Effective electron mass and band gap of sheets that contain sulfur

I calculated the effective electron mass and band gap of 16 sheets that contain sulfur with LDA, using SIESTA, and collected the results in the table below. I took the crystal structures as relaxed with PBE+D3(BJ) and did not relax them again.

| crystal | form | electron mass (mₑ) | band gap (eV) |
|---|---|---|---|
| W3MoS8 | single layer | 0.40 | 1.87 |
| WMo2Se3S3 | single layer | 0.55 | 1.69 |
| Ga5InSe4S2 | single layer | 0.17 | 1.97 |
| Hf2SeS3 | single layer | 0.36 | 0.72 |
| GaS | 4 layers | 0.43 | 1.64 |
| Sb4Te3S3 | single layer | 0.14 | 0.84 |
| Hf4TiS10 | 2 layers | 0.56 | 0.50 |
| GaInS2 | 2 layers | 0.19 | 1.40 |
| MoSeS | single layer | 0.54 | 1.67 |
| PtSnSe2S2 | 2 layers | 0.51 | 0.47 |
| WMoSeS3 | single layer | 0.46 | 1.70 |
| HfS2 | 5 layers | 0.43 | 0.84 |
| Hf2TiSnS8 | 2 layers | 0.32 | 0.37 |
| W2SeS3 | single layer | 0.40 | 1.84 |
| GaIn3Se3S | single layer | 0.17 | 1.58 |
| VReTeS3 | single layer | 0.54 | 0.83 |

I find the largest effective electron mass for Hf4TiS10 (0.56 mₑ) and the smallest effective electron mass for Sb4Te3S3 (0.14 mₑ). Knowing the effective electron mass of a crystal in this table tells little about its band gap. The 3 crystals that contain indium have a mean effective electron mass of 0.18 mₑ, the others one of 0.43 mₑ. WMo2Se3S3 and VReTeS3 show how far apart the band gap can be at nearly equal effective electron mass: 0.55 mₑ and 0.54 mₑ for the effective electron mass, 1.69 eV and 0.83 eV for the band gap.